# Computed band gap, effective electron mass, volume per atom and formation energy for a set of crystals of space group R3

The following data cover 10 crystals of space group R3. For each crystal they give the band gap, effective electron mass, volume per atom and formation energy, calculated with PBE in the unnamed code.

```
crystal     band gap (eV)  electron mass (mₑ)  volume per atom (Å³)  formation energy (eV/atom)
Li2TaPO6             3.58                1.20                 9.096                      −2.290
MgZnSi2O6            4.35                0.37                 9.198                      −2.401
Li2TaAsO6            2.72                0.72                 9.823                      −2.066
Mg2TiGeO6            3.19                1.35                10.314                      −2.502
AlGa2InO6            2.43                0.24                10.403                      −1.993
Li2TaSbO6            3.01                0.68                10.732                      −2.160
AlInO3               2.32                0.26                10.816                      −2.163
MgZnSn2O6            1.86                0.23                11.807                      −1.769
MgCdSn2O6            1.64                0.22                12.553                      −1.723
ZnCdGeSnO6           1.52                0.21                12.687                      −1.445
```

The effective electron mass ranges from 0.21 mₑ for ZnCdGeSnO6 to 1.35 mₑ for Mg2TiGeO6. Crystals with a larger effective electron mass tend to have a lower formation energy. One exception concerns Li2TaAsO6 and MgZnSi2O6. Of the two, Li2TaAsO6 has the larger effective electron mass, at 0.72 mₑ compared with 0.37 mₑ. Its formation energy of −2.066 eV/atom is nevertheless higher than the −2.401 eV/atom found for MgZnSi2O6. Moving one element down its group gives the series Li2TaPO6 1.20 mₑ, Li2TaAsO6 0.72 mₑ, Li2TaSbO6 0.68 mₑ. The effective electron mass goes down with each step.